Distance to the site's neighbours, substitution energy and change in volume per atom of point defects in crystals that contain cobalt

Each of the 7 point defects in crystals that contain cobalt in the table has its distance to the site's neighbours, substitution energy and change in volume per atom listed, as calculated with MACE-MPA-0 in MACE 0.3.16.

```
crystal    crystal structure                      defect  mean distance to neighbours (Å)  substitution energy (eV)  change in volume (%)
ZrCo2Si2              I4/mmm   W-doped, cell of 25 atoms                           2.9388                     3.424                  -2.7
AlCo                    R-3m  Fe-doped, cell of 32 atoms                           2.5970                     0.230                   0.3
Mn2Fe2Co                I4mm  Pd-doped, cell of 25 atoms                           2.5854                     0.455                   2.2
Al3CoCuIr               P4mm  Ga-doped, cell of 24 atoms                           2.5848                     0.829                   0.3
Co                       fcc  Ru-doped, cell of 27 atoms                           2.5290                     0.713                   1.4
SrCo2As2              I4/mmm  Pt-doped, cell of 25 atoms                           2.4997                    -0.045                   1.3
CoNi2Si6                Immm  Sb-doped, cell of 36 atoms                           2.4620                     1.541                   2.2
```

No crystal here exceeds the distance to the site's neighbours of W-doped ZrCo2Si2, which is 2.9388 Å, and none falls below that of Sb-doped CoNi2Si6, which is 2.4620 Å. There is a tendency for the change in volume per atom to be smaller in crystals whose distance to the site's neighbours is larger. Compare Pd-doped Mn2Fe2Co with Pt-doped SrCo2As2. With 2.5854 Å, Pd-doped Mn2Fe2Co has a larger distance to the site's neighbours than Pt-doped SrCo2As2 (2.4997 Å), and still its change in volume per atom of 2.2 % is larger than that of Pt-doped SrCo2As2, which is 1.3 %. All defects here are neutral. Their energies are given for atoms exchanged with the pure elements.